## Exercise: comparing volume per atom and Debye temperature across crystals that contain calcium

Using PBE as implemented in the unnamed code, the volume per atom and Debye temperature were calculated for 15 crystals that contain calcium. The results are shown below.

```
crystal	structure	volume per atom (Å³)	elastic Debye temperature (K)
SrCa5	C2/m	44.148	191.76
Ca2Al7GaO14	P1	12.930	542.76
CaLaAl2O6	Fm-3m	10.845	651.96
BaCa4Si3	P4/mmm	30.223	321.56
CaMgTi2P4	P4/mmm	18.016	496.09
SrCaSn2O6	P4/mmm	13.628	534.10
CaLa2CdAg4	P4/mmm	25.335	156.52
CaMnS2	I4_1/amd	20.111	401.39
Ca4SnPbO8	P2/m	13.843	453.18
CaAg	CsCl type	25.764	208.81
SrCaNb2O6	P4/mmm	13.206	533.53
BaCa5	C2/m	45.280	175.29
CaHf2PbO6	P4/mmm	14.190	432.37
CaTiO3	cubic perovskite	11.702	755.93
Ca2PbO4	Pbam	14.257	406.94
```

Crystals with a larger volume per atom mostly have a lower Debye temperature. Check SrCa5 and CaLa2CdAg4 for yourself. SrCa5 has the larger volume per atom (44.148 Å³, against 25.335 Å³ for CaLa2CdAg4), yet its Debye temperature (191.76 K) is higher than that of CaLa2CdAg4 (156.52 K).

In this set, no crystal has a volume per atom above that of BaCa5 (45.280 Å³), and none has one below that of CaLaAl2O6 (10.845 Å³). A mean volume per atom of 13.075 Å³ is found for the 8 crystals that contain oxygen, and one of 29.840 Å³ for the rest.

PBE usually gives volumes slightly larger than measured, and so densities slightly too low. It is worth remembering that calculations like these do not show which of the crystals can be made. Some exist only on paper.